# Effective electron mass, mean nearest-neighbour distance and energy above the bulk in sheets that contain chlorine

Calculations with r2SCAN+D3(BJ), performed in VASP, provide the effective electron mass, mean nearest-neighbour distance and energy above the bulk of 8 sheets that contain chlorine, which are shown in the table.

```
crystal           form  electron mass (mₑ)  mean nearest-neighbour distance (Å)  energy above the bulk (J/m²)
ScCl3         3 layers               2.233                               2.4902                         0.188
YCl3      single layer               1.693                               2.6425                         0.149
ZrNCl     single layer               0.541                               2.3377                         0.272
AgBiCl2O  single layer               0.470                               2.4211                         0.952
MgCd2Cl6      2 layers               0.440                               2.5398                         0.199
Cd2I3Cl       3 layers               0.428                               2.8708                         0.178
MgCl2         4 layers               0.365                               2.4915                         0.211
GaTeCl    single layer               0.309                               2.3257                         0.244
```

As a rule, though not without exceptions, the crystals whose energy above the bulk is higher are those whose mean nearest-neighbour distance is smaller. The comparison of AgBiCl2O with GaTeCl runs against this pattern. Although AgBiCl2O has a higher energy above the bulk (0.952 J/m² versus 0.244 J/m²), its mean nearest-neighbour distance of 2.4211 Å is larger than that of GaTeCl (2.3257 Å).